# Band gap and ionisation energy of films with (110) faces

What we had here were 6 films with (110) faces, and for each of them we calculated the band gap and ionisation energy with PW91, using PySCF. The structures we used had already been relaxed with PBE, a different method from the one used here.

```
crystal       crystal structure    film  band gap (eV)  ionisation energy (eV)
SnPbTe2(110)             P4/mmm  16.2 Å            0.4                   4.296
AlSb(110)           zinc blende  15.4 Å            0.6                   4.822
InCuSe2(110)              I-42d   6.2 Å            0.9                   5.200
SnSe2(110)                I-42d  22.3 Å            1.1                   6.157
CdTe(110)           zinc blende  11.7 Å            1.3                   5.284
Rb2BrCl(110)             P4/mmm  11.6 Å            3.8                   5.436
```

We saw ionisation energy follow band gap in the main, so that a larger band gap usually went with a higher ionisation energy. One exception was CdTe(110) against SnSe2(110). CdTe(110) had the larger band gap (1.3 eV against 1.1 eV), yet its ionisation energy was lower, 5.284 eV against 6.157 eV. Looking down the ionisation energy column, SnSe2(110) came out on top with 6.157 eV, while SnPbTe2(110) was at the other end with 4.296 eV.